The table lists the mean nearest-neighbour distance and band gap of 8 crystals of space group R3m, calculated with rVV10 in VASP.

| crystal | mean nearest-neighbour distance (Å) | band gap (eV) |
|---|---|---|
| SnGeSiC | 2.174 | 0.000 |
| GaInSbN | 2.266 | 0.000 |
| SnPbTeSe | 3.135 | 0.234 |
| GeSe | 2.698 | 0.540 |
| InBiSe3 | 2.854 | 0.577 |
| GeS | 2.574 | 0.630 |
| GeTe | 2.880 | 0.638 |
| BN | 1.453 | 4.076 |

The mean nearest-neighbour distance and the band gap show no clear relation in this table.